Calculated density and minimum direct gap of crystals that contain zirconium

The table below lists the density and minimum direct gap of 8 crystals that contain zirconium, all calculated with PBEsol+U in VASP 6.6.1.

| crystal | structure | density (g/cm³) | minimum direct gap (eV) |
|---|---|---|---|
| SrZrO3 | I4/mcm | 5.482 | 3.73 |
| ZrHfN2O | I4mm | 6.029 | 2.00 |
| ZrHfSi2O8 | Immm | 6.161 | 1.57 |
| ZrO2 | fluorite | 6.291 | 3.75 |
| Sr2ZrTiO6 | Fm-3m | 5.236 | 2.66 |
| BaZrAl2O6 | R32 | 5.854 | 3.10 |
| Sr2ZrTiO6 | P4/mmm | 5.218 | 2.69 |
| Ba2ZrTiO6 | Fm-3m | 6.141 | 2.61 |

- The density ranges from 5.218 g/cm³ for Sr2ZrTiO6 (P4/mmm) to 6.291 g/cm³ for ZrO2.
- Comparing the minimum direct gap with the density, no clear trend emerges across these crystals.
- Averaged over the 3 crystals that contain strontium, the density is 5.312 g/cm³. For the remaining crystals it is 6.095 g/cm³.